The table lists formation energy, density and volume per atom for 6 crystals that contain carbon, calculated with PBEsol in VASP. Calculations of this kind do not show whether all of these crystals can be made. Some exist only on paper.

| crystal | formation energy (eV/atom) | density (g/cm³) | volume per atom (Å³) |
|---|---|---|---|
| TaWC2 (P-6) | −0.021 | 14.171 | 11.390 |
| Ge4Sn2Pb3C (R3m) | 0.488 | 6.962 | 27.704 |
| Mg2Co3Ni3C2 (Pmmm) | −0.158 | 6.716 | 10.520 |
| CrBC (P-6m2) | 0.182 | 5.710 | 7.252 |
| La2C2BrN4Cl (Pm) | −1.289 | 4.914 | 15.992 |
| Y3H5C (P-62m) | −0.261 | 4.276 | 12.246 |

The table shows a tendency for the formation energy to be higher in crystals whose density is higher. An exception is TaWC2: its density is higher than that of Ge4Sn2Pb3C (14.171 g/cm³ against 6.962 g/cm³), but its formation energy is lower (−0.021 eV/atom against 0.488 eV/atom). The highest density in the table belongs to TaWC2 (14.171 g/cm³), the lowest density to Y3H5C (4.276 g/cm³).